**Crystals of space group I4_1/amd compared by band gap, volume per atom and density**

For 11 crystals of space group I4_1/amd we calculated the band gap, volume per atom and density with PBE+D3(BJ), using VASP 6.6.1. The results are collected in the table below. Do not count the mean atomic mass among the computed results. It is fixed by the formula. With PBE+D3(BJ), calculated band gaps are usually lower than those measured.

```json
[
  {"crystal": "NaI", "mean atomic mass (u)": 74.95, "band gap (eV)": 2.6, "volume per atom (Å³)": 34.56, "density (g/cm³)": 3.6},
  {"crystal": "Sn", "mean atomic mass (u)": 118.71, "band gap (eV)": 0.0, "volume per atom (Å³)": 27.15, "density (g/cm³)": 7.3},
  {"crystal": "ZrSe2", "mean atomic mass (u)": 83.06, "band gap (eV)": 0.0, "volume per atom (Å³)": 25.29, "density (g/cm³)": 5.5},
  {"crystal": "CuBr", "mean atomic mass (u)": 71.72, "band gap (eV)": 1.3, "volume per atom (Å³)": 23.81, "density (g/cm³)": 5.0},
  {"crystal": "ZrS2", "mean atomic mass (u)": 51.78, "band gap (eV)": 0.2, "volume per atom (Å³)": 22.80, "density (g/cm³)": 3.8},
  {"crystal": "NaBiS2", "mean atomic mass (u)": 74.02, "band gap (eV)": 0.8, "volume per atom (Å³)": 22.73, "density (g/cm³)": 5.4},
  {"crystal": "CuCl", "mean atomic mass (u)": 49.50, "band gap (eV)": 1.4, "volume per atom (Å³)": 20.20, "density (g/cm³)": 4.1},
  {"crystal": "AuO2", "mean atomic mass (u)": 76.32, "band gap (eV)": 0.0, "volume per atom (Å³)": 13.95, "density (g/cm³)": 9.1},
  {"crystal": "MnO2", "mean atomic mass (u)": 28.98, "band gap (eV)": 0.0, "volume per atom (Å³)": 10.41, "density (g/cm³)": 4.6},
  {"crystal": "MgZnO2", "mean atomic mass (u)": 30.42, "band gap (eV)": 1.9, "volume per atom (Å³)": 9.62, "density (g/cm³)": 5.2},
  {"crystal": "SiO2", "mean atomic mass (u)": 20.03, "band gap (eV)": 6.0, "volume per atom (Å³)": 8.68, "density (g/cm³)": 3.8}
]
```

The table shows an inverse tendency between band gap and density. A larger band gap mostly comes with a lower density. When MgZnO2 and ZrS2 are compared, the tendency is reversed: MgZnO2 has the larger band gap, 1.9 eV against 0.2 eV, yet its density is higher, 5.2 g/cm³ against 3.8 g/cm³.